Below you find the transverse speed of sound, mean nearest-neighbour distance and bulk modulus for 10 crystals that contain silicon. The numbers are calculated values. We used PET-MAD-S 1.6 in UPET.

```
crystal            transverse speed of sound (km/s)  mean nearest-neighbour distance (Å)  bulk modulus (GPa)
SrSi2 (Pnma)                                   2.78                               2.6821                  40
Be2SiSnSb4 (I-4)                               2.60                               2.5110                  56
SrSi2 (P4_332)                                 2.72                               2.6803                  61
Si3Ge5SnPb (P1)                                2.68                               2.4628                  63
Si5Sn (P2_1/m)                                 3.79                               2.3859                  77
MgHfSi (P6_3/mmc)                              2.95                               2.7220                 104
HfTiSi2Ge2 (F222)                              3.37                               2.6256                 117
ZrTi3Si4 (Cc)                                  4.47                               2.4880                 136
TaWSi4 (C2/m)                                  3.96                               2.6254                 171
BeSiN2 (Pca2_1)                                7.14                               1.7023                 176
```

Crystals with a higher bulk modulus tend to have a higher transverse speed of sound as well. Si3Ge5SnPb and SrSi2 (Pnma) break the pattern. Si3Ge5SnPb has the higher bulk modulus, at 63 GPa against 40 GPa. Its transverse speed of sound, 2.68 km/s, is lower than the 2.78 km/s of SrSi2 (Pnma).

Some of these crystals exist only on paper. Calculations of this kind cannot show which of them can be made.